Results for films that contain copper: mean nearest-neighbour distance, surface energy and electron affinity

For 17 films that contain copper, the table gives the mean nearest-neighbour distance, surface energy and electron affinity, all calculated in the unnamed plane-wave code at the PBEsol level.

| crystal | crystal structure | film | mean nearest-neighbour distance (Å) | surface energy (J/m²) | electron affinity (eV) |
|---|---|---|---|---|---|
| InCuO2(11-20) | R3m | 3.4 Å | 1.934 | 0.64 | 4.3 |
| CuGeAsSe(11-20) | R3m | 7.9 Å | 2.368 | 0.56 | 4.8 |
| CuBSe2(110) | I-42d | 9.3 Å | 2.105 | 0.35 | 4.0 |
| AlIn2Cu3O6(010) | C2/m | 4.7 Å | 1.864 | 1.12 | 4.0 |
| GaCuO2(100) | Pna2_1 | 5.3 Å | 1.877 | 0.54 | 4.3 |
| Cs2CuAuO2(010) | C2/m | 5.8 Å | 2.173 | 0.19 | 1.2 |
| CuScO2(11-20) | R-3m | 4.8 Å | 1.862 | 1.21 | 2.0 |
| CuSiAsS(11-20) | R3m | 9.4 Å | 2.212 | 0.63 | 4.9 |
| Cu4SeO(110) | P-43m | 6.6 Å | 1.940 | 0.44 | 4.6 |
| CuI(110) | zinc blende | 6.3 Å | 2.528 | 0.12 | 4.0 |
| In2CuAsSe2(100) | I-4m2 | 4.2 Å | 2.478 | 0.39 | 4.3 |
| TiCdCu2S4(100) | I-42m | 10.9 Å | 2.251 | 0.76 | 5.5 |
| Cu2GeS3(100) | Imm2 | 3.7 Å | 2.181 | 0.40 | 4.2 |
| LiCuS(101) | P4_2/mmc | 9.5 Å | 2.317 | 0.32 | 2.7 |
| CuAgI2(11-20) | P3m1 | 8.6 Å | 2.578 | 0.09 | 3.5 |
| AlInCu2O4(10-10) | P-3m1 | 5.3 Å | 1.865 | 0.67 | 4.4 |
| ScGaCu2O4(11-20) | P-3m1 | 6.2 Å | 1.852 | 0.96 | 3.5 |

CuScO2(11-20) comes out on top for surface energy with 1.21 J/m², while CuAgI2(11-20) sits at the bottom with 0.09 J/m². The mean nearest-neighbour distance and the surface energy mostly move in opposite directions, so a larger mean nearest-neighbour distance usually means a lower surface energy.

CuGeAsSe(11-20) and CuBSe2(110) go against the trend. With 2.368 Å against 2.105 Å, CuGeAsSe(11-20) has the larger mean nearest-neighbour distance, yet its surface energy of 0.56 J/m² is higher than the 0.35 J/m² of CuBSe2(110). The 8 crystals that contain oxygen have a mean surface energy of 0.72 J/m², the others one of 0.40 J/m². With a mean nearest-neighbour distance of 1.877 Å for GaCuO2(100) and 1.862 Å for CuScO2(11-20), the two are almost level, yet their values of surface energy differ clearly, at 0.54 J/m² and 1.21 J/m².